# Band gap, ionisation energy and electron affinity of films that contain oxygen

This entry collects 8 films that contain oxygen. For each one I list the band gap, ionisation energy and electron affinity, calculated in SIESTA at the vdW-DF-C09 level. Geometries: relaxed earlier with r2SCAN, then kept fixed for these calculations.

\begin{tabular}{lrrrrr}
\hline
crystal & crystal structure & film & band gap (eV) & ionisation energy (eV) & electron affinity (eV) \\
\hline
HfSnO4(010) & Pnc2 & 9.8 Å & 2.3 & 7.59 & 5.3 \\
TaAlO4(110) & I4\_1md & 9.2 Å & 2.9 & 7.92 & 5.0 \\
LiInSi2O6(001) & C2/c & 10.1 Å & 1.5 & 6.02 & 4.5 \\
HfSiO4(110) & I4\_1/amd & 4.6 Å & 4.0 & 7.80 & 3.8 \\
MgO(11-20) & wurtzite & 9.9 Å & 3.2 & 5.48 & 2.3 \\
SrHfO3(100) & Pnma & 5.8 Å & 3.4 & 4.66 & 1.3 \\
Y2HfO5(001) & Cmcm & 5.4 Å & 2.8 & 3.91 & 1.1 \\
CaLaAlO4(100) & I4mm & 3.7 Å & 3.6 & 4.61 & 1.0 \\
\hline
\end{tabular}

I see a tendency for the electron affinity to be larger where the ionisation energy is higher. Compare TaAlO4(110) and HfSnO4(010). The ionisation energy of TaAlO4(110) is higher (7.92 eV against 7.59 eV), and still its electron affinity is smaller (5.0 eV against 5.3 eV). Of all rows, HfSnO4(010) shows the largest electron affinity, at 5.3 eV. The smallest electron affinity belongs to CaLaAlO4(100), at 1.0 eV.